Set: 11 crystals of space group P6_3/mmc that contain oxygen. Quantities: Young's modulus and elastic constant C33. Source: SevenNet-0 calculations in SevenNet.

| crystal | Young's modulus (GPa) | C33 (GPa) |
|---|---|---|
| BaCuO3 | 55 | 133.12 |
| YInCd2O5 | 89 | 160.67 |
| LaCuO2 | 66 | 182.22 |
| KLaO2 | 73 | 186.13 |
| Zn2In2O5 | 111 | 195.58 |
| GaBiO3 | 115 | 216.34 |
| Zn4AlInO7 | 126 | 247.27 |
| Zn2Ga2O5 | 124 | 266.84 |
| InCuO2 | 79 | 296.34 |
| Zn2Al2O5 | 146 | 315.34 |
| Zr2CO | 198 | 346.11 |

In most cases, where the Young's modulus is higher, the elastic constant C33 is higher. Compare GaBiO3 and InCuO2. GaBiO3 has the higher Young's modulus, 115 GPa against 79 GPa. Its elastic constant C33, 216.34 GPa, is still lower than the 296.34 GPa of InCuO2. One element changes down a group: Zn2Al2O5 146 GPa, Zn2Ga2O5 124 GPa, Zn2In2O5 111 GPa. The Young's modulus falls at each step. Mean Young's modulus: 67 GPa for the 3 crystals that contain copper, 123 GPa for the others.